Density of states near the Fermi level and maximum atomic spin moment of point defects in crystals that contain iron

Here are 14 point defects in crystals that contain iron with their density of states near the Fermi level and maximum atomic spin moment. The values were calculated with SCAN, using VASP. Before these calculations, the structures were relaxed with PBEsol, which is a different method from the one used for the values here.

```
crystal,crystal structure,defect,DOS within 0.4 eV of the Fermi level (states/eV per atom),max. spin moment of an atom (μB)
Al2FeIr,Heusler,25% Zn,0.406,1.516
LiFeAs,P4/nmm,"Li vacancy, cell of 23 atoms",0.603,2.017
InFe3C,Pm-3m,25% Al,0.723,2.063
Fe2N,P-31m,16.7% Al,0.729,2.256
SrLiFeO3,P2/m,16.7% F,0.187,2.301
Mn3Fe4,R-3m,25% Co,0.907,2.397
CrFeRh2,I4/mmm,12.5% Ir,1.060,2.840
Fe3Co2Ni3,P-4m2,16.7% Zn,0.578,2.902
Fe5Co2Ni3,P2/m,20% Pt,0.742,2.971
FeCo2Ge,Heusler,"Co-on-Ge antisite, cell of 32 atoms",0.268,3.051
FeNi3,Cu3Au type,25% Zn,0.529,3.113
Fe3Ni8Pt,Pmmm,12.5% Co,0.521,3.218
Fe3Pd3Pt2,P-4m2,25% Zn,0.647,3.251
Sr2FeClO3,P4/nmm,16.7% N,0.111,3.953
```

The density of states near the Fermi level does not follow the maximum atomic spin moment in any obvious way in this set. The density of states near the Fermi level ranges from 0.111 states/eV per atom for Sr2FeClO3 with 16.7% N up to 1.060 states/eV per atom for CrFeRh2 with 12.5% Ir.